Crystals that contain silicon compared by density of states near the Fermi level and Fermi velocity

We start from 14 crystals that contain silicon. For each of them the table gives the density of states near the Fermi level and Fermi velocity, calculated at the LDA (VWN) level with FLEUR. Keep in mind that the geometries come from a PBE relaxation carried out beforehand.

```
crystal   structure  DOS within 0.2 eV of the Fermi level (states/eV per atom)  mean Fermi velocity (×10⁵ m/s)
Si2GeC        P-4m2                                                      0.209                             4.8
AlNi2Si      P4/mmm                                                      0.273                             7.8
NiSi           Pmmn                                                      0.288                             5.7
CoSi2      fluorite                                                      0.350                             7.5
Al2Si     CdI2 type                                                      0.403                            13.6
SiSn          I-4m2                                                      0.424                            12.1
TiNbSi2        Immm                                                      0.498                             5.2
YSi            Cmcm                                                      0.547                             4.2
TiTaSiC         R3m                                                      0.593                             4.3
NbWSiC       P4/mmm                                                      0.605                             5.3
ZrTaSiC         R3m                                                      0.646                             4.0
CoRuSiGe       P4mm                                                      0.678                             2.9
YSi       CsCl type                                                      1.063                             4.3
Mn3Si         Fm-3m                                                      1.674                             1.7
```

No crystal in the table exceeds Al2Si in Fermi velocity (13.6 ×10⁵ m/s), and none falls below Mn3Si (1.7 ×10⁵ m/s). Compare the density of states near the Fermi level with the Fermi velocity: where the first is higher, the second is usually lower. Compare SiSn with Si2GeC. Although SiSn has the higher density of states near the Fermi level of the two (0.424 states/eV per atom against 0.209 states/eV per atom), its Fermi velocity of 12.1 ×10⁵ m/s is higher than the 4.8 ×10⁵ m/s of Si2GeC.